Data set on point defects in crystals that contain titanium, with distance to the site's neighbours and density of states near the Fermi level

The values below were calculated, not measured. They cover distance to the site's neighbours and density of states near the Fermi level for 10 point defects in crystals that contain titanium and were obtained with PBE in Quantum ESPRESSO.

| crystal | crystal structure | defect | mean distance to neighbours (Å) | DOS within 0.4 eV of the Fermi level (states/eV per atom) |
|---|---|---|---|---|
| TiNbSi4 | F222 | 25% Zr | 2.9057 | 0.287 |
| TiAl | Pmmm | 8.33% Zn | 2.8911 | 0.896 |
| Ti2Si3Ge | C2 | 16.7% As | 2.7519 | 0.331 |
| HfTiSi4 | P2/c | Ta-doped, cell of 24 atoms | 2.7389 | 0.290 |
| TiSi | Pnma | 12.5% Sc | 2.6868 | 0.459 |
| TiIrO4 | Cmmm | Cl-doped, cell of 24 atoms | 2.3640 | 0.356 |
| Ti4C3N | R-3m | S-doped, cell of 32 atoms | 2.3362 | 0.236 |
| Ti2Ta2NbC5 | C2/m | 20% B | 2.2482 | 0.306 |
| TiMo3CN3 | P3m1 | 5.56% B | 2.1822 | 0.438 |
| TiTaSi2C4 | P3m1 | 25% Al | 2.0071 | 0.286 |

The density of states near the Fermi level and the distance to the site's neighbours did not follow each other in any clear way here. Crystals that contain carbon, 4 in all, averaged 2.1934 Å in distance to the site's neighbours, against 2.7231 Å for the remaining ones. The largest distance to the site's neighbours was found for TiNbSi4 with 25% Zr, at 2.9057 Å. The smallest distance to the site's neighbours was that of TiTaSi2C4 with 25% Al, at 2.0071 Å. With a density of states near the Fermi level of 0.290 states/eV per atom, Ta-doped HfTiSi4 was close to TiTaSi2C4 with 25% Al at 0.286 states/eV per atom. In distance to the site's neighbours, however, the two stood apart, at 2.7389 Å and 2.0071 Å.